### Computed volume per atom and minimum direct gap for crystals of space group R3m

For this sheet I ran LDA calculations in SIESTA on 12 crystals of space group R3m. The table gives the resulting volume per atom and minimum direct gap. The mean atomic mass is not a result of my calculations. It follows directly from the formula.

```json
[
  {"crystal": "BiSb3Te5S", "volume per atom (Å³)": 30.2, "mean atomic mass (u)": 124.4, "minimum direct gap (eV)": 0.171},
  {"crystal": "Cd5Se4S", "volume per atom (Å³)": 26.8, "mean atomic mass (u)": 91.0, "minimum direct gap (eV)": 0.586},
  {"crystal": "NbBiC2", "volume per atom (Å³)": 18.3, "mean atomic mass (u)": 81.5, "minimum direct gap (eV)": 0.943},
  {"crystal": "Y2Ni2SiTe", "volume per atom (Å³)": 18.7, "mean atomic mass (u)": 75.1, "minimum direct gap (eV)": 0.748},
  {"crystal": "Zn2TeS", "volume per atom (Å³)": 23.2, "mean atomic mass (u)": 72.6, "minimum direct gap (eV)": 0.295},
  {"crystal": "Zn3Cd2Se2S3", "volume per atom (Å³)": 22.2, "mean atomic mass (u)": 67.5, "minimum direct gap (eV)": 1.334},
  {"crystal": "Ga4InAs2P3", "volume per atom (Å³)": 21.9, "mean atomic mass (u)": 63.6, "minimum direct gap (eV)": 0.761},
  {"crystal": "AlGaIn2P4", "volume per atom (Å³)": 22.6, "mean atomic mass (u)": 56.3, "minimum direct gap (eV)": 0.837},
  {"crystal": "AlInP2", "volume per atom (Å³)": 22.6, "mean atomic mass (u)": 50.9, "minimum direct gap (eV)": 1.677},
  {"crystal": "AlGa4AsP4", "volume per atom (Å³)": 20.4, "mean atomic mass (u)": 50.5, "minimum direct gap (eV)": 1.327},
  {"crystal": "ScGaIn2N4", "volume per atom (Å³)": 11.3, "mean atomic mass (u)": 50.0, "minimum direct gap (eV)": 1.443},
  {"crystal": "Na2Li2TeSe", "volume per atom (Å³)": 23.8, "mean atomic mass (u)": 44.4, "minimum direct gap (eV)": 2.181}
]
```

I find the largest minimum direct gap for Na2Li2TeSe (2.181 eV) and the smallest for BiSb3Te5S (0.171 eV). In most cases, the crystal with the larger minimum direct gap has the lower mean atomic mass. Not every pair follows this. For NbBiC2 the minimum direct gap is 0.943 eV and for Zn2TeS it is 0.295 eV, so NbBiC2 has the larger minimum direct gap, yet the mean atomic mass of NbBiC2, 81.5 u, is higher than that of Zn2TeS, 72.6 u. The same happens for Zn3Cd2Se2S3 and AlGaIn2P4. Of the two, Zn3Cd2Se2S3 has the larger minimum direct gap (1.334 eV, compared with 0.837 eV for AlGaIn2P4), and still its mean atomic mass, 67.5 u, is higher than the 56.3 u I get for AlGaIn2P4. Split into two groups, the table gives a mean minimum direct gap of 0.597 eV for the 4 crystals that contain sulfur and 1.240 eV for all others.